The entries in the table are the band gaps of 9 crystals that contain silicon, computed with B3PW91 in VASP 6.6.1. These calculations start from structures relaxed with HSE06, not with the method used for the properties themselves. The column with the mean atomic mass is taken from the formula of each crystal rather than computed.

| crystal | mean atomic mass (u) | band gap (eV) |
|---|---|---|
| Y3Si5N9O (Pbcm) | 30.51 | 4.20 |
| CdCu2SiTe4 (Ama2) | 97.25 | 1.56 |
| Al3Si5N9O (Pbcm) | 20.19 | 2.97 |
| CdCu2SiTe4 (I-4) | 97.25 | 1.73 |
| Lu3Si5N9O (Pbcm) | 44.86 | 4.41 |
| CdCu2SiTe4 (I-42m) | 97.25 | 1.66 |
| CdCu2SiTe4 (Aem2) | 97.25 | 1.57 |
| Zr2TiSiO8 (Cmm2) | 32.20 | 4.13 |
| Ca2SiO4 (I4/mmm) | 24.61 | 6.44 |

If the crystals are compared in pairs, the one with the higher mean atomic mass mostly has the smaller band gap. An exception is found in Lu3Si5N9O and Al3Si5N9O, where the crystal with the higher mean atomic mass, Lu3Si5N9O (44.86 u against 20.19 u), has the larger band gap, 4.41 eV against 2.97 eV. Of the crystals listed, Ca2SiO4 has the largest band gap, 6.44 eV, and CdCu2SiTe4 (Ama2) the smallest, 1.56 eV.